# Crystals that contain sulfur and their density and formation energy

For 17 crystals that contain sulfur, this entry gives density and formation energy as obtained from PET-MAD-S 1.6 calculations in UPET 0.3.1.

| crystal | structure | density (g/cm³) | formation energy (eV/atom) |
|---|---|---|---|
| IrPS | Pmn2_1 | 8.98 | −0.836 |
| ReTeS | F-43m | 8.98 | −0.464 |
| BeAu4S6 | R-3m | 6.34 | −0.133 |
| Cd4Pb4SeS7 | Cm | 5.65 | −0.653 |
| Cu2HgSiSeS3 | Cm | 5.51 | −0.473 |
| Zn2HgS3 | Imm2 | 5.50 | −0.748 |
| In2CS | R3m | 5.44 | 0.087 |
| Cd5SeS4 | Imm2 | 4.91 | −0.813 |
| Zn2CdSeS2 | I-4m2 | 4.76 | −0.896 |
| Zn2SeS | Ima2 | 4.75 | −0.937 |
| Zn3CdSeS3 | Pm | 4.62 | −0.927 |
| ZrS2 | P2_1/c | 4.11 | −1.766 |
| Ca4NbSbS8 | C2/m | 3.06 | −1.517 |
| K4Se3S3 | P1 | 2.74 | −0.962 |
| MgSc2S4 | spinel | 2.66 | −2.099 |
| BaNa4S2Br2 | P4/mmm | 2.65 | −1.675 |
| MgAl2S4 | spinel | 2.59 | −1.409 |

Similar formation energy does not imply similar density: ReTeS (−0.464 eV/atom, 8.98 g/cm³) and Cu2HgSiSeS3 (−0.473 eV/atom, 5.51 g/cm³) show this. The formation energy and the density mostly rise together in this table. In2CS runs against this tendency: its formation energy of 0.087 eV/atom is higher than that of IrPS (−0.836 eV/atom), yet its density, 5.44 g/cm³, is lower than the 8.98 g/cm³ of IrPS. A further exception is MgAl2S4: its formation energy of −1.409 eV/atom is higher than the −1.766 eV/atom of ZrS2, yet its density of 2.59 g/cm³ is lower than that of ZrS2 (4.11 g/cm³).